Data set of crystals of space group R3m: mean nearest-neighbour distance and minimum direct gap

Here you will find 7 crystals of space group R3m, each with its mean nearest-neighbour distance and minimum direct gap. None of these values are measured. They come from PBEsol calculations run in GPAW 26.7.0.

| crystal | mean nearest-neighbour distance (Å) | minimum direct gap (eV) |
|---|---|---|
| LaInTeS | 3.03 | 1.46 |
| MgInAsSe | 2.60 | 0.55 |
| AlCdAsSe | 2.48 | 1.03 |
| MgHgTe2 | 2.80 | 0.33 |
| ZrSi2N4 | 1.87 | 2.20 |
| MgSiSeC | 2.02 | 0.26 |
| CuAsSe2 | 2.40 | 0.68 |

The largest minimum direct gap here is that of ZrSi2N4, 2.20 eV, and the smallest is that of MgSiSeC, 0.26 eV. In this table the mean nearest-neighbour distance and the minimum direct gap show no clear relation. On average, the minimum direct gap is 0.38 eV for the 3 crystals that contain magnesium, and 1.34 eV for the rest.